### Calculated density of states near the Fermi level and work function of films with (10-10) faces

The table lists the density of states near the Fermi level and work function of 7 films with (10-10) faces, as calculated with PBE in Quantum ESPRESSO. The geometries used here come from a relaxation carried out beforehand with PBEsol.

| crystal | crystal structure | film | DOS within 0.2 eV of the Fermi level (states/eV per atom) | work function (eV) |
|---|---|---|---|---|
| LiTiS2(10-10) | P-3m1 | 5.9 Å | 0.78 | 4.68 |
| Ti3Nb(10-10) | – | 10 Å, Nb at the surface | 1.69 | 4.67 |
| IrSn(10-10) | NiAs type | 3.5 Å | 1.05 | 4.54 |
| Tc(10-10) | hcp | 9.4 Å | 1.08 | 4.51 |
| TaVC2(10-10) | R-3m | 5.3 Å | 0.49 | 4.26 |
| ZrN(10-10) | NiAs type | 8.2 Å | 0.38 | 3.90 |
| ZrTi2(10-10) | P6/mmm | 8.1 Å | 1.70 | 3.53 |

The largest work function in the table belongs to LiTiS2(10-10), at 4.68 eV, and the smallest to ZrTi2(10-10), at 3.53 eV. The work function and the density of states near the Fermi level show no clear relation in this table. Although the work function of LiTiS2(10-10) (4.68 eV) is close to that of Ti3Nb(10-10) (4.67 eV), their density of states near the Fermi level differs clearly: 0.78 states/eV per atom against 1.69 states/eV per atom.